I ran PET-MAD-S 1.6 calculations in UPET on 16 point defects in crystals that contain lead, and the table below collects their distance to the site's neighbours, change in volume per atom and substitution energy.

| crystal | crystal structure | defect | mean distance to neighbours (Å) | change in volume (%) | substitution energy (eV) |
|---|---|---|---|---|---|
| CaMo2PbO8 | I-4 | Ta-doped, cell of 24 atoms | 1.8723 | −3.29 | −0.87 |
| CaPbS2 | R-3m | Se-doped, cell of 28 atoms | 2.9882 | 0.79 | 0.23 |
| Si3PbC4 | P3m1 | Ga-doped, cell of 32 atoms | 2.0033 | −3.24 | −3.33 |
| Pb2SeS | Pmmn | N-doped, cell of 32 atoms | 2.8405 | −1.00 | 3.07 |
| PbSe | rock salt | As-doped, cell of 32 atoms | 3.0117 | −0.33 | 1.30 |
| SnPb5Te4S2 | Pm | Sb-doped, cell of 24 atoms | 3.1392 | −0.81 | 1.43 |
| Nb6SnPb | Pm-3 | Zn-doped, cell of 32 atoms | 2.9024 | −0.94 | 0.95 |
| Au2Pb | cubic Laves | Sb-doped, cell of 24 atoms | 3.3691 | −0.45 | 0.52 |
| Ni3Pb2S2 | R-3m | As-doped, cell of 28 atoms | 2.7120 | −1.46 | 0.67 |
| Ta3Pb | Pm-3n | Nb-doped, cell of 32 atoms | 3.1097 | 0.02 | −0.23 |
| SnPbTeS | R3m | Ga-doped, cell of 28 atoms | 3.1942 | −0.25 | 0.66 |
| SnPbSeS | R3m | Bi-doped, cell of 28 atoms | 2.9178 | 1.15 | 0.43 |
| SiGe2Pb | R3m | Sn-doped, cell of 28 atoms | 2.6169 | −0.83 | −0.56 |
| SiSn2Pb | P2_1/m | As-doped, cell of 32 atoms | 2.6991 | −1.47 | −0.23 |
| Pb2Bi2Te5 | Cm | Sn-doped, cell of 36 atoms | 3.1731 | −0.45 | 0.03 |
| Sn4Pb2Te3Se3 | P2/m | Bi-doped, cell of 24 atoms | 3.1121 | 0.12 | 0.79 |

I find the largest distance to the site's neighbours for Sb-doped Au2Pb (3.3691 Å) and the smallest for Ta-doped CaMo2PbO8 (1.8723 Å). I see a tendency for a larger distance to the site's neighbours to go with a larger change in volume per atom. It is not without exceptions.

Sb-doped Au2Pb and Bi-doped SnPbSeS do not fit the tendency. With 3.3691 Å against 2.9178 Å, Sb-doped Au2Pb has the larger distance to the site's neighbours, while its change in volume per atom of −0.45 % is smaller than the 1.15 % of Bi-doped SnPbSeS. Zn-doped Nb6SnPb and Bi-doped SnPbSeS share almost the same distance to the site's neighbours, at 2.9024 Å and 2.9178 Å, but their change in volume per atom differs, −0.94 % for Zn-doped Nb6SnPb and 1.15 % for Bi-doped SnPbSeS. I treat the defects as neutral, with energies for exchange of atoms with the pure elements.